# Calculated density, band gap and effective hole mass of crystals that contain oxygen

The density, band gap and effective hole mass of 8 crystals that contain oxygen were calculated with revTPSS in VASP, and the results are collected in the following table.

| crystal | density (g/cm³) | band gap (eV) | hole mass (mₑ) |
|---|---|---|---|
| BaHfAl2O6 (I-42m) | 7.2 | 3.4 | 0.94 |
| La2Sn2O7 (Fd-3m) | 6.7 | 2.9 | 1.04 |
| VAg3O4 (C2/c) | 6.4 | 0.7 | 1.13 |
| Ca2Ta2O7 (Fd-3m) | 6.4 | 2.4 | 1.63 |
| Sr2NbSbO6 (I4/m) | 5.6 | 0.9 | 0.28 |
| KScSn2O6 (Amm2) | 5.1 | 1.3 | 1.60 |
| LaScAl2O6 (P-3m1) | 4.6 | 3.5 | 1.64 |
| NaCrO2 (C2/m) | 4.4 | 2.0 | 2.46 |

As a rule, though not without exceptions, a higher density goes together with a smaller effective hole mass in this table. A case that runs against it is La2Sn2O7, whose density of 6.7 g/cm³ exceeds the 5.6 g/cm³ of Sr2NbSbO6, while its effective hole mass of 1.04 mₑ is larger than the value for Sr2NbSbO6, 0.28 mₑ. Of all the crystals in the table, BaHfAl2O6 has the highest density, 7.2 g/cm³, and NaCrO2 the lowest, 4.4 g/cm³.